Calculated defect formation energy and density of states near the Fermi level of silicon vacancies

For each of 7 silicon vacancies, the table shows the defect formation energy and density of states near the Fermi level. These figures were computed with PBEsol, using VASP 6.6.1.

| crystal | crystal structure | defect | defect formation energy (eV) | DOS within 0.4 eV of the Fermi level (states/eV per atom) |
|---|---|---|---|---|
| Co3NiSi8 | Cmmm | Si vacancy (next to 3 Co and 1 Ni), cell of 23 atoms | 2.703 | 0.37 |
| CaSi2 | R-3m | Si vacancy, −1.2% biaxial strain in the (0001) plane, cell of 47 atoms | 2.517 | 0.29 |
| SiGe7 | R3 | Si vacancy, cell of 31 atoms | 1.831 | 0.23 |
| HfTaSi2 | P4/mmm | Si vacancy (next to 4 Hf and 2 Ta), cell of 31 atoms | 1.789 | 0.47 |
| BaSi | Cmcm | Si vacancy, cell of 27 atoms | 1.674 | 0.51 |
| Si3Sn2 | R3m | Si vacancy (site 6 of 6), cell of 29 atoms | 1.540 | 0.20 |
| MgCuSi | P-62m | Si vacancy (next to 6 Cu and 3 Mg), cell of 26 atoms | 0.441 | 0.36 |

Knowing the defect formation energy of a crystal here says little about its density of states near the Fermi level. The density of states near the Fermi level is highest for the Si vacancy in BaSi, at 0.51 states/eV per atom, and lowest for the Si vacancy in Si3Sn2, at 0.20 states/eV per atom.